# Table of effective electron mass, density and mean nearest-neighbour distance for crystals of space group Cmmm

The effective electron mass, density and mean nearest-neighbour distance in this table rest on calculations with rSCAN in VASP and cover 7 crystals of space group Cmmm.

```json
[
  {"crystal": "HgPt3O6", "electron mass (mₑ)": 5.45, "density (g/cm³)": 12.209, "mean nearest-neighbour distance (Å)": 2.04},
  {"crystal": "VAlO4", "electron mass (mₑ)": 0.94, "density (g/cm³)": 4.266, "mean nearest-neighbour distance (Å)": 1.86},
  {"crystal": "ZnPt3O6", "electron mass (mₑ)": 1.65, "density (g/cm³)": 11.019, "mean nearest-neighbour distance (Å)": 2.01},
  {"crystal": "VGaO4", "electron mass (mₑ)": 0.82, "density (g/cm³)": 5.201, "mean nearest-neighbour distance (Å)": 1.87},
  {"crystal": "HfGeO4", "electron mass (mₑ)": 0.37, "density (g/cm³)": 8.006, "mean nearest-neighbour distance (Å)": 1.93},
  {"crystal": "ZrGeO4", "electron mass (mₑ)": 0.40, "density (g/cm³)": 5.663, "mean nearest-neighbour distance (Å)": 1.94},
  {"crystal": "CdPt3O6", "electron mass (mₑ)": 2.60, "density (g/cm³)": 11.175, "mean nearest-neighbour distance (Å)": 2.03}
]
```

A larger mean nearest-neighbour distance generally goes along with a higher density in this table, although the trend is not strict. Compared with HfGeO4, ZrGeO4 has a larger mean nearest-neighbour distance (1.94 Å against 1.93 Å) and still a density that is lower (5.663 g/cm³ against 8.006 g/cm³). The density climbs steadily along ZnPt3O6 11.019 g/cm³, CdPt3O6 11.175 g/cm³, HgPt3O6 12.209 g/cm³, where a single element descends its group. HgPt3O6 shows the highest density in the table, at 12.209 g/cm³, while VAlO4 shows the lowest density, at 4.266 g/cm³. Averaged over the 3 crystals that contain platinum, the density is 11.468 g/cm³. The remaining crystals average 5.784 g/cm³.